# Results for crystals of space group I-42d: density and lattice parameter a

For 6 crystals of space group I-42d, the density and lattice parameter a were calculated with PBE+D3. The calculations were performed with GPAW, and the results are collected in the table. The mean atomic mass depends only on the chemical formula and is therefore not a result of the calculations.

| crystal | density (g/cm³) | a (Å) | mean atomic mass (u) |
|---|---|---|---|
| SnS2 | 3.7 | 5.64 | 61 |
| ZnSiAs2 | 4.7 | 5.62 | 61 |
| ZnGeAs2 | 5.3 | 5.69 | 72 |
| AlCuTe2 | 5.3 | 6.02 | 86 |
| ZnSnAs2 | 5.5 | 5.86 | 83 |
| InCuTe2 | 6.0 | 6.19 | 108 |

Where the lattice parameter a is larger, the mean atomic mass is mostly higher too.